Crystals that contain zinc: calculated density, band gap and formation energy

This table collects calculated density, band gap and formation energy for 18 crystals that contain zinc, obtained with PBE in the unnamed plane-wave code.

| crystal | structure | density (g/cm³) | band gap (eV) | formation energy (eV/atom) |
|---|---|---|---|---|
| MgZnSi2N4 | P2_1 | 3.92 | 3.51 | -0.95 |
| Mg3Zn2O5 | Immm | 4.79 | 2.49 | -2.12 |
| MgZnO2 | R-3m | 5.11 | 2.42 | -1.98 |
| ZnAl2Se4 | I-4 | 4.16 | 2.15 | -0.84 |
| Mg4Zn3O7 | C2/m | 4.88 | 2.07 | -2.08 |
| Mg3ZnSn2O8 | R-3m | 5.09 | 1.24 | -2.02 |
| ZnCdSn2O6 | R3 | 6.69 | 1.12 | -1.43 |
| Zn3Se2S | Cmcm | 3.85 | 0.49 | -0.53 |
| BaCa3Zn2N4 | Amm2 | 4.05 | 0.44 | -0.54 |
| ZnPt3O6 | Cmmm | 10.72 | 0.32 | -0.70 |
| MgZn4SnO6 | P3m1 | 5.22 | 0.17 | -1.51 |
| Zn3Al5Au4 | P-42m | 8.27 | 0.00 | -0.33 |
| ZnNiSn8 | C222 | 7.17 | 0.00 | -0.01 |
| ZnSiSb2 | R3m | 4.89 | 0.00 | 0.09 |
| ScZnSi | P-6m2 | 4.63 | 0.00 | -0.51 |
| Zn3CdO4 | Pm-3m | 6.93 | 0.00 | -1.12 |
| ZnCdIN | R3m | 6.69 | 0.00 | 0.24 |
| ZnGeN2 | R3m | 5.76 | 0.00 | 0.02 |

As a tendency, band gap and formation energy move in opposite directions across these crystals. Against this tendency, MgZnSi2N4 combines a larger band gap than Mg3ZnSn2O8 (3.51 eV against 1.24 eV) with a formation energy that is higher (-0.95 eV/atom against -2.02 eV/atom). For the 6 crystals that contain magnesium, the mean formation energy comes to -1.78 eV/atom. The remaining crystals average -0.47 eV/atom. The highest formation energy in the table belongs to ZnCdIN (0.24 eV/atom), the lowest to Mg3Zn2O5 (-2.12 eV/atom). Band gaps calculated with PBE are usually smaller than measured ones.